## Table of outward shift of the neighbours and density of states near the Fermi level for point defects in crystals that contain aluminium

Below are LDA values of outward shift of the neighbours and density of states near the Fermi level for 10 point defects in crystals that contain aluminium, all calculated with VASP.

| crystal | crystal structure | defect | mean outward shift of neighbours (Å) | DOS within 0.4 eV of the Fermi level (states/eV per atom) |
|---|---|---|---|---|
| AlCo2Pb2 | P-3m1 | Al vacancy, cell of 29 atoms | -0.089 | 0.98 |
| MgAl2 | P-3m1 | Al vacancy, cell of 26 atoms | -0.012 | 0.38 |
| Al2CoCu | P4/mmm | Cu-on-Al antisite, cell of 32 atoms | -0.010 | 0.45 |
| BaAl4 | I4/mmm | Ba vacancy, +1.5% biaxial strain in the (001) plane, cell of 24 atoms | -0.023 | 0.32 |
| Al3Rh2Ir | Cmmm | Al-on-Ir antisite, cell of 24 atoms | 0.072 | 0.33 |
| Al3InC3 | P-6m2 | C vacancy (4-fold site), cell of 27 atoms | 0.139 | 0.19 |
| ZrHfAl | Ima2 | Hf-on-Zr antisite, cell of 24 atoms | -0.005 | 1.00 |
| Hf2Al3Au | R-3m | Hf-on-Al antisite, cell of 24 atoms | 0.061 | 0.64 |
| Al5W | P6_322 | Al vacancy (site 1 of 3), cell of 47 atoms | -0.048 | 0.23 |
| AlIr | R-3m | Al-on-Ir antisite, cell of 32 atoms | 0.015 | 0.53 |

The density of states near the Fermi level is highest for the Hf-on-Zr antisite in ZrHfAl, at 1.00 states/eV per atom, and lowest for the C vacancy in Al3InC3, at 0.19 states/eV per atom. Knowing the density of states near the Fermi level of a crystal here says little about its outward shift of the neighbours.